Films with (100) faces: mean nearest-neighbour distance and density of states near the Fermi level

This table gives mean nearest-neighbour distance and density of states near the Fermi level for 14 films with (100) faces. None of these values are measured. They come from PBE calculations carried out in the unnamed code.

| crystal | crystal structure | film | mean nearest-neighbour distance (Å) | DOS within 0.2 eV of the Fermi level (states/eV per atom) |
|---|---|---|---|---|
| AlBP2(100) | C2/m | 17.7 Å | 2.02 | 0.18 |
| SrNb2PbO6(100) | I-42m | 8.6 Å | 2.08 | 0.30 |
| Al2Cu(100) | I4/mcm | 9.1 Å | 2.49 | 0.38 |
| NiPdSiGe(100) | – | 8 Å, Ge at the surface | 2.35 | 0.44 |
| ScZrHf2Si4(100) | – | 11 Å, Sc at the surface | 2.61 | 0.46 |
| NbSi2(100) | I4/mmm | 8.2 Å | 2.59 | 0.53 |
| ZrAl3(100) | I4/mmm | 8.0 Å | 2.83 | 0.53 |
| LuNi2Ge2(100) | I4/mmm | 4.0 Å | 2.39 | 0.62 |
| TiAl2(100) | Cmmm | 3.9 Å | 2.78 | 0.81 |
| HfSi(100) | Pnma | 3.4 Å | 2.55 | 0.86 |
| Ta4Nb3Mo11(100) | – | 8 Å, Ta at the surface | 2.64 | 0.96 |
| Zr2Au(100) | I4/mmm | 6.6 Å | 2.91 | 1.24 |
| SrCa5(100) | C2/m | 9.7 Å | 3.86 | 1.44 |
| La4BiSb(100) | I4mm | 4.7 Å | 3.25 | 2.05 |

Crystals with a higher density of states near the Fermi level mostly have a larger mean nearest-neighbour distance as well, though this is a tendency and not a strict rule. Compare HfSi(100) with ZrAl3(100). Although HfSi(100) has the higher density of states near the Fermi level (0.86 states/eV per atom versus 0.53 states/eV per atom), its mean nearest-neighbour distance of 2.55 Å is smaller than the 2.83 Å of ZrAl3(100). The same kind of deviation appears when LuNi2Ge2(100) is compared with ScZrHf2Si4(100). The density of states near the Fermi level is higher for LuNi2Ge2(100) than for ScZrHf2Si4(100), at 0.62 states/eV per atom and 0.46 states/eV per atom respectively, whereas the mean nearest-neighbour distance is smaller for LuNi2Ge2(100) than for ScZrHf2Si4(100), at 2.39 Å against 2.61 Å. The mean nearest-neighbour distance ranges from 2.02 Å for AlBP2(100) to 3.86 Å for SrCa5(100).